## Computed band gaps for crystals of space group P4/mmm that contain bismuth

For 6 crystals of space group P4/mmm that contain bismuth, we calculated the band gaps with r2SCAN, using VASP 6.6.1, and the results are collected in the table below. Before these calculations, the structures had been relaxed with PBEsol. Unlike the other columns, the mean atomic mass comes from the formula rather than from the calculations.

\begin{tabular}{lrr}
\hline
crystal & band gap (eV) & mean atomic mass (u) \\
\hline
K2LiBiCl6 & 1.9 & 50.68 \\
Rb2LiBiCl6 & 1.9 & 59.96 \\
Cs2LiBiCl6 & 1.7 & 69.44 \\
NdBi2BrO4 & 0.4 & 88.26 \\
AlPd6Bi & 0.0 & 109.31 \\
BaSrBi5Sb & 0.0 & 173.95 \\
\hline
\end{tabular}

The 3 crystals that contain chlorine have a mean band gap of 1.8 eV, while the others average 0.1 eV. Crystals with a higher mean atomic mass tend to have a smaller band gap.